# Computed volume per atom, Poisson's ratio and longitudinal speed of sound across crystals of space group Pm-3m

Here are 9 crystals of space group Pm-3m with their volume per atom, Poisson's ratio and longitudinal speed of sound. Every value was computed with PBEsol, and the runs were done in Quantum ESPRESSO.

```
crystal   volume per atom (Å³)  Poisson's ratio  longitudinal speed of sound (km/s)
K3NaH4                    20.0           0.2012                                 4.7
K3LiF4                    16.9           0.2703                                 5.1
BaB6                      10.9           0.1582                                 8.7
Li8SeO3                   10.3           0.2654                                 6.5
Mg8SiGe3                  21.4           0.1844                                 6.2
CaB6                      10.1           0.2678                                10.3
SrB6                      10.4           0.2047                                 9.3
Sr3PbO                    26.8           0.1808                                 4.0
CsNa3Cl4                  29.4           0.2861                                 3.7
```

CsNa3Cl4 stands out with the highest Poisson's ratio in the table (0.2861), and BaB6 has the lowest Poisson's ratio (0.1582). In this table, the longitudinal speed of sound and the Poisson's ratio show no clear relation to each other.